This table holds calculated density and band gap of 15 crystals of space group P-43m. Method: revPBE, program: SIESTA 5.4.2.

| crystal | density (g/cm³) | band gap (eV) |
|---|---|---|
| Al3GaSb4 | 4.268 | 0.496 |
| CuAg3Cl4 | 4.145 | 0.733 |
| SiGe4Sn3 | 4.832 | 0.000 |
| GaIn3N4 | 6.286 | 0.000 |
| AlIn3N4 | 5.935 | 0.448 |
| AlBi3N4 | 7.729 | 0.000 |
| ZrHf3O8 | 9.168 | 4.301 |
| Cu3AgCl4 | 4.031 | 0.754 |
| Y3AlN4 | 4.412 | 0.736 |
| Hf3SnO8 | 9.384 | 3.549 |
| Hf3TiO8 | 8.844 | 3.315 |
| Hf3SiO8 | 8.888 | 4.197 |
| GaAl3N4 | 3.878 | 3.381 |
| AlGa3Sb4 | 4.800 | 0.000 |
| Sc3GaN4 | 3.804 | 1.964 |

Hf3TiO8 and GaAl3N4 have nearly the same band gap, 3.315 eV and 3.381 eV, but their density differs clearly: 8.844 g/cm³ against 3.878 g/cm³. The density does not follow the band gap in any clear way here. Among the 4 crystals that contain oxygen, the mean band gap is 3.841 eV. Among the others it is 0.774 eV.